The table lists the mean nearest-neighbour distance and surface energy of 15 films that contain titanium. All values were calculated with PET-OMat-S in UPET 0.3.1.

```
crystal	crystal structure	film	mean nearest-neighbour distance (Å)	surface energy (J/m²)
TiAl(10-10)	P-3m1	5.1 Å	2.6946	1.34
TiTaN2(10-10)	P-3m1	10.2 Å	2.1249	1.57
TiSi2(001)	Cmcm	7.1 Å	2.4747	1.66
TiTaAlC(10-10)	P-3m1	8.0 Å	2.2643	2.62
CdTiO3(10-11)	R-3	17.3 Å	1.9440	0.90
TiWC2(11-20)	R-3m	6.1 Å	2.0752	2.65
TiNbAl2Ru4(10-10)	R-3m	5.0 Å	2.4953	2.62
Ti3Te4(001)	C2/m	12.4 Å	2.6822	0.85
TiTaC2(11-20)	R-3m	7.7 Å	2.1279	3.27
Ti5VC6(010)	C2/m	13.6 Å	2.0877	3.28
Ti2N(100)	rutile	9.9 Å	2.0560	2.52
TiIrSi2(010)	P2_1/m	4.0 Å	2.4814	1.48
ZrTiN2(010)	C2/m	14.0 Å	2.1132	2.28
TiAlN2(11-20)	P3m1	6.3 Å	1.8666	1.62
HfTiAg(100)	I4mm	6.1 Å	2.8109	1.69
```

In this table the surface energy and the mean nearest-neighbour distance show no clear relation. The highest surface energy in the table belongs to Ti5VC6(010), at 3.28 J/m². The lowest belongs to Ti3Te4(001), at 0.85 J/m². A similar surface energy does not mean a similar mean nearest-neighbour distance. TiWC2(11-20) and TiNbAl2Ru4(10-10) show this. Their surface energies are 2.65 J/m² and 2.62 J/m², their mean nearest-neighbour distances 2.0752 Å and 2.4953 Å.